# Crystals of space group P4/mmm and their mean nearest-neighbour distance, elastic constant C44 and Debye temperature

Listed here are 14 crystals of space group P4/mmm together with their mean nearest-neighbour distance, elastic constant C44 and Debye temperature, each value having been calculated at the PBE level in VASP 6.6.1.

```
crystal    mean nearest-neighbour distance (Å)  C44 (GPa)  elastic Debye temperature (K)
MgIn3                                     3.23         10                            150
MgSnTe2                                   3.10         17                            230
LaPt2Sn                                   3.06         17                            161
K2ClF                                     3.01          8                            262
CoRu2W                                    2.67        214                            477
CuRu3                                     2.66        164                            457
TaCu2Ru                                   2.62        108                            320
AlCo2Mo                                   2.50        164                            572
ZnSnPF                                    2.38         17                            243
ZrNbC2                                    2.29        171                            739
Sc3InN4                                   2.25        139                            711
HfNbN2                                    2.24        104                            539
SrCaSn2O6                                 2.21         71                            533
Sr2TiSnO6                                 2.15         91                            582
```

As a rule, those crystals whose Debye temperature is higher also have an elastic constant C44 that is higher. Not every pair follows the trend. Sr2TiSnO6, whose Debye temperature is higher than that of CuRu3 (582 K versus 457 K), has an elastic constant C44 of 91 GPa, which is lower than the 164 GPa found for CuRu3. The extremes of the elastic constant C44 in this set are CoRu2W, at 214 GPa, and K2ClF, at 8 GPa, the former being the highest and the latter the lowest.

The calculations say nothing about whether all of these crystals can be prepared, and some of them have so far existed only on paper.